We calculated the band gap and effective hole mass of 10 crystals that contain germanium with r2SCAN+rVV10 in VASP and give the results in the table. All structures used here come from an earlier relaxation with r2SCAN+D3(BJ). Unlike the other columns, the mean atomic mass comes from the formula, not from the calculations.

```json
[
  {"crystal": "Si3GeO8", "structure": "I-42m", "band gap (eV)": 4.5, "hole mass (mₑ)": 2.5, "mean atomic mass (u)": 23.74},
  {"crystal": "Ge3Sb2O9", "structure": "P6_3/m", "band gap (eV)": 3.5, "hole mass (mₑ)": 1.5, "mean atomic mass (u)": 43.24},
  {"crystal": "Al2Ge4O11", "structure": "P-1", "band gap (eV)": 2.9, "hole mass (mₑ)": 3.2, "mean atomic mass (u)": 30.62},
  {"crystal": "SiGeS4", "structure": "Pccm", "band gap (eV)": 2.5, "hole mass (mₑ)": 1.8, "mean atomic mass (u)": 38.16},
  {"crystal": "SiGeS4", "structure": "Pbcm", "band gap (eV)": 2.5, "hole mass (mₑ)": 1.6, "mean atomic mass (u)": 38.16},
  {"crystal": "GeS2", "structure": "Ibam", "band gap (eV)": 2.2, "hole mass (mₑ)": 1.8, "mean atomic mass (u)": 45.58},
  {"crystal": "Si3GeS8", "structure": "I-42m", "band gap (eV)": 1.6, "hole mass (mₑ)": 0.9, "mean atomic mass (u)": 34.45},
  {"crystal": "AlGeTe3", "structure": "P-31m", "band gap (eV)": 1.3, "hole mass (mₑ)": 0.3, "mean atomic mass (u)": 96.48},
  {"crystal": "Ge3As2P", "structure": "C2/m", "band gap (eV)": 0.6, "hole mass (mₑ)": 0.3, "mean atomic mass (u)": 66.45},
  {"crystal": "CrGeTe3", "structure": "R-3", "band gap (eV)": 0.5, "hole mass (mₑ)": 0.4, "mean atomic mass (u)": 101.49}
]
```

The band gap is largest for Si3GeO8 (4.5 eV) and smallest for CrGeTe3 (0.5 eV). Crystals with a larger effective hole mass mostly have a larger band gap as well, though not in every case.

Compare SiGeS4 (Pccm) and Ge3Sb2O9: the effective hole mass is 1.8 mₑ for SiGeS4 (Pccm) and 1.5 mₑ for Ge3Sb2O9, while the band gap is 2.5 eV and 3.5 eV. So here the larger effective hole mass goes with the smaller band gap. Taking only the 3 crystals that contain oxygen, the mean band gap comes to 3.6 eV, against 1.6 eV for the remaining ones.